Density of states near the Fermi level and mean nearest-neighbour distance of crystals that contain silicon

Each row of the table is one of 16 crystals that contain silicon, and the columns give the density of states near the Fermi level and mean nearest-neighbour distance. These values were obtained by calculation with PBEsol in VASP.

| crystal | DOS within 0.2 eV of the Fermi level (states/eV per atom) | mean nearest-neighbour distance (Å) |
|---|---|---|
| VSi (Pnma) | 0.89 | 2.405 |
| La2NiSi3 (P-6m2) | 0.80 | 2.603 |
| VNiSi4 (R-3m) | 0.56 | 2.341 |
| HfTaSi (Fmmm) | 0.55 | 2.643 |
| Ti2VSi2 (P4/mbm) | 0.55 | 2.445 |
| Ti3VSi4 (Pm) | 0.54 | 2.449 |
| Zr2HfPdSi4 (Pm) | 0.51 | 2.538 |
| Zr2TiTaSi4 (Pm) | 0.43 | 2.528 |
| LaYPt4Si4 (Cmmm) | 0.36 | 2.572 |
| CoIr2Si6 (P-3m1) | 0.32 | 2.363 |
| HfPtSi2 (Pmn2_1) | 0.29 | 2.573 |
| TaSiGe (I4mm) | 0.28 | 2.708 |
| TiPt6Si2 (P-6) | 0.23 | 2.492 |
| SiC (I-4m2) | 0.22 | 1.813 |
| W3Si4Ge2 (I4/mmm) | 0.15 | 2.605 |
| Si4GeSn2C (Cm) | 0.12 | 2.200 |

Of all the crystals listed, VSi has the highest density of states near the Fermi level and Si4GeSn2C the lowest density of states near the Fermi level, with 0.89 states/eV per atom and 0.12 states/eV per atom. If you look for a link between mean nearest-neighbour distance and density of states near the Fermi level here, you will not find a clear one. Compare La2NiSi3 and W3Si4Ge2. Their mean nearest-neighbour distance is almost identical (2.603 Å and 2.605 Å), while their density of states near the Fermi level differs clearly (0.80 states/eV per atom and 0.15 states/eV per atom).